**Computed distance to the site's neighbours and substitution energy, point defects in crystals that contain sulfur**

Calculated values of distance to the site's neighbours and substitution energy follow for 19 point defects in crystals that contain sulfur. Method: PET-OMat-S. Program: UPET.

```json
[
  {"crystal": "CdHg5SeS5", "crystal structure": "P3m1", "defect": "N-doped, cell of 36 atoms", "mean distance to neighbours (Å)": 2.236, "substitution energy (eV)": 3.32},
  {"crystal": "CdAg2SiS4", "crystal structure": "Pmn2_1", "defect": "Se-doped, cell of 32 atoms", "mean distance to neighbours (Å)": 2.292, "substitution energy (eV)": 0.26},
  {"crystal": "Ga2NiS4", "crystal structure": "–", "defect": "Mn-doped, sheet, cell of 28 atoms", "mean distance to neighbours (Å)": 2.337, "substitution energy (eV)": 0.22},
  {"crystal": "ZnCdHgS3", "crystal structure": "P3m1", "defect": "Cu-doped, +2% biaxial strain in the (0001) plane, cell of 24 atoms", "mean distance to neighbours (Å)": 2.414, "substitution energy (eV)": 1.61},
  {"crystal": "Ga2TeSO", "crystal structure": "Imm2", "defect": "As-doped, cell of 30 atoms", "mean distance to neighbours (Å)": 2.439, "substitution energy (eV)": 1.18},
  {"crystal": "Mg2Zn4Se3S3", "crystal structure": "P3m1", "defect": "Ga-doped, cell of 36 atoms", "mean distance to neighbours (Å)": 2.447, "substitution energy (eV)": 1.07},
  {"crystal": "BeCd3S4", "crystal structure": "P-43m", "defect": "Te-doped, cell of 32 atoms", "mean distance to neighbours (Å)": 2.480, "substitution energy (eV)": 0.88},
  {"crystal": "TaCu3S4", "crystal structure": "P-43m", "defect": "Se-doped, cell of 32 atoms", "mean distance to neighbours (Å)": 2.483, "substitution energy (eV)": 0.22},
  {"crystal": "MgHgS2", "crystal structure": "R3m", "defect": "P-doped, cell of 28 atoms", "mean distance to neighbours (Å)": 2.483, "substitution energy (eV)": 2.43},
  {"crystal": "CrAgSeS", "crystal structure": "R3m", "defect": "P-doped, cell of 28 atoms", "mean distance to neighbours (Å)": 2.491, "substitution energy (eV)": 0.51},
  {"crystal": "AlCuS2", "crystal structure": "I-42d", "defect": "Cd-doped, cell of 32 atoms", "mean distance to neighbours (Å)": 2.526, "substitution energy (eV)": 0.75},
  {"crystal": "MgCdSeS", "crystal structure": "Pmm2", "defect": "As-doped, cell of 32 atoms", "mean distance to neighbours (Å)": 2.573, "substitution energy (eV)": 2.33},
  {"crystal": "MoS2", "crystal structure": "–", "defect": "In-doped, sheet, cell of 36 atoms", "mean distance to neighbours (Å)": 2.590, "substitution energy (eV)": 4.41},
  {"crystal": "SnPb3S4", "crystal structure": "Cmmm", "defect": "Al-doped, cell of 32 atoms", "mean distance to neighbours (Å)": 2.640, "substitution energy (eV)": -0.44},
  {"crystal": "ZrSiS", "crystal structure": "P4/nmm", "defect": "Zn-doped, cell of 24 atoms", "mean distance to neighbours (Å)": 2.687, "substitution energy (eV)": 0.93},
  {"crystal": "ScS", "crystal structure": "rock salt", "defect": "Y-doped, cell of 54 atoms", "mean distance to neighbours (Å)": 2.700, "substitution energy (eV)": -0.14},
  {"crystal": "ZrHfS4", "crystal structure": "P2_1/m", "defect": "In-doped, cell of 24 atoms", "mean distance to neighbours (Å)": 2.705, "substitution energy (eV)": 4.46},
  {"crystal": "RbLaS2", "crystal structure": "R-3m", "defect": "Lu-doped, cell of 28 atoms", "mean distance to neighbours (Å)": 2.760, "substitution energy (eV)": 0.42},
  {"crystal": "KCu4S3", "crystal structure": "P4/mmm", "defect": "Ba-doped, cell of 32 atoms", "mean distance to neighbours (Å)": 3.579, "substitution energy (eV)": -1.70}
]
```

No clear pattern links the substitution energy to the distance to the site's neighbours among these crystals.